# Ionisation energy, band gap and electron affinity across films with (010) faces

We look at 14 films with (010) faces. Their ionisation energy, band gap and electron affinity were calculated with PBE0@PBE. The code was GPAW. These calculations start from structures relaxed with PBE.

| crystal | crystal structure | film | ionisation energy (eV) | band gap (eV) | electron affinity (eV) |
|---|---|---|---|---|---|
| SiCO4(010) | Cc | 3.9 Å | 9.998 | 8.709 | 1.3 |
| Mg2ZnO3(010) | Immm | 8.5 Å | 6.839 | 4.811 | 2.0 |
| HfO2(010) | P2_1/c | 10.4 Å | 5.278 | 4.045 | 1.2 |
| Cd4SeS3(010) | Cm | 6.4 Å | 7.025 | 3.482 | 3.5 |
| Al2GaInN4(010) | Cm | 6.5 Å | 6.811 | 3.384 | 3.4 |
| LiInSe2(010) | Pna2_1 | 17.1 Å | 7.054 | 3.258 | 3.8 |
| ZnCd2Te2S(010) | Cm | 6.6 Å | 6.432 | 3.128 | 3.3 |
| Ga2Se3(010) | – | 12 Å, Se at the surface | 6.424 | 2.846 | 3.6 |
| InAlN2(010) | Pmc2_1 | 11.6 Å | 6.343 | 2.661 | 3.7 |
| Si2P2O(010) | Cmc2_1 | 9.5 Å | 6.019 | 2.514 | 3.5 |
| Al3BP4(010) | Cm | 5.6 Å | 6.357 | 2.137 | 4.2 |
| AlGa2InP4(010) | Cm | 5.9 Å | 6.233 | 1.896 | 4.3 |
| AlIn2As2P(010) | Cm | 6.3 Å | 5.964 | 1.892 | 4.1 |
| Ga5AsP4(010) | Cm | 5.9 Å | 6.072 | 1.759 | 4.3 |

Sort the crystals by band gap. The electron affinity then mostly falls along the list. So a larger band gap tends to go with a smaller electron affinity. The tendency does not hold for LiInSe2(010) and Si2P2O(010). The band gap is 3.258 eV for LiInSe2(010) and 2.514 eV for Si2P2O(010). The electron affinity is 3.8 eV for LiInSe2(010) and 3.5 eV for Si2P2O(010), so larger for LiInSe2(010). 4 crystals here contain oxygen. Their mean electron affinity is 2.0 eV. For the others, it is 3.8 eV.